Each row holds one of 11 films with (11-20) faces. The columns give the band gap, ionisation energy and electron affinity, calculated with PBE in GPAW 26.7.0.

```
crystal            crystal structure                    film  band gap (eV)  ionisation energy (eV)  electron affinity (eV)
RbKY2F8(11-20)                     –  8 Å, Rb at the surface           6.38                     7.5                   1.151
CaZrCu2Sn2(11-20)                R3m                   4.5 Å           0.25                     3.7                   3.405
CsGeBr3(11-20)                   R3m                  12.0 Å           2.24                     5.7                   3.473
Si(11-20)                        R-3         7.1 Å, H-capped           1.39                     4.9                   3.480
Mg2ZnTe2S(11-20)                P3m1                   8.7 Å           1.96                     5.7                   3.768
Al2CS(11-20)                     R3m                   8.7 Å           0.62                     4.6                   3.973
Al2Ga3As5(11-20)                 R3m                   8.1 Å           1.12                     5.1                   4.020
Al2GaSb2As(11-20)               P3m1                   8.6 Å           0.85                     4.9                   4.034
AgInTe2(11-20)                   R3m                   7.0 Å           0.53                     5.0                   4.494
Ga2AsP(11-20)                    R3m                   5.9 Å           0.44                     5.2                   4.771
Cs2PtI3Cl3(11-20)                R3m                  16.1 Å           1.18                     6.0                   4.810
```

Crystals with a higher ionisation energy mostly have a larger band gap as well. This is a tendency, and exceptions occur. Against the trend, the band gap of Ga2AsP(11-20) is smaller than that of Si(11-20), at 0.44 eV against 1.39 eV. This holds although the ionisation energy of Ga2AsP(11-20) is higher, at 5.2 eV against 4.9 eV. The largest value of the ionisation energy is 7.5 eV, for RbKY2F8(11-20). The smallest is 3.7 eV, for CaZrCu2Sn2(11-20).